The table lists the defect formation energy and maximum shift of a host atom of 12 nitrogen vacancies, calculated with SevenNet-l3i5 in SevenNet.

```
crystal,crystal structure,defect,defect formation energy (eV),max. shift of a host atom (Å)
MgZnSi2N4,Pc,"N vacancy (site 4 of 4), cell of 31 atoms",5.31,0.13
Mg3NF3,Pm-3m,"N vacancy, cell of 27 atoms",5.02,0.02
Hf2TiCN2,I4/mmm,"N vacancy, cell of 29 atoms",3.86,0.12
HfTi2N3,P2/m,"N vacancy (site 2 of 4), cell of 23 atoms",3.50,0.04
Al2PN,R3m,"N vacancy, cell of 27 atoms",3.13,0.42
TaNO,P2_1/c,"N vacancy, cell of 23 atoms",3.09,0.11
Si3GeSn2N8,Pm,"N vacancy (site 2 of 8), cell of 27 atoms",2.80,0.44
ZrTi2N3,I4/mmm,"N vacancy (next to 2 Ti and 4 Zr), cell of 29 atoms",2.77,0.06
YSc3AlN5,R3m,"N vacancy (site 3 of 5), cell of 29 atoms",2.73,0.23
Ge2SiN4,Cc,"N vacancy (site 4 of 4), cell of 27 atoms",1.48,0.20
W2MoN3,R32,"N vacancy, cell of 23 atoms",1.35,0.19
NbN,WC type,"N vacancy, cell of 35 atoms",1.27,0.06
```

In this table the defect formation energy and the maximum shift of a host atom show no clear relation. Values of defect formation energy range from 1.27 eV for the N vacancy in NbN to 5.31 eV for the N vacancy in MgZnSi2N4.